The table below lists the band gaps of 10 crystals that contain cadmium, calculated with GLLB-SC in GPAW 26.7.0. The underlying structures are those obtained from an earlier relaxation with r2SCAN. The column for mean atomic mass requires no calculation, since it is determined by the chemical formula.

```
crystal             mean atomic mass (u)  band gap (eV)
Mg3Zn2Cd3S8 (C2/m)                    50            1.8
MgCdHg2Se4 (Pmm2)                    107            0.9
Zn3CdTe4 (P-43m)                     102            1.7
Cd4P6ICl (C2)                         66            2.0
Mg3CdF8 (P2/m)                        28            8.5
In2CdTe4 (I-4)                       122            1.6
CdS (NiAs type)                       72            1.6
Cd3Te2Se (P31m)                      112            1.1
CaCdPF (P4/nmm)                       51            2.5
Zn3CdTe3Se (R3m)                      96            1.5
```

As a rule, though not without exceptions, a higher mean atomic mass is accompanied by a smaller band gap. The trend does not hold for all pairs. The mean atomic mass of In2CdTe4 is higher than that of MgCdHg2Se4 (122 u against 107 u), but its band gap is larger (1.6 eV against 0.9 eV). Averaged over the 3 crystals that contain magnesium, the band gap is 3.7 eV. The average for the other crystals is 1.7 eV.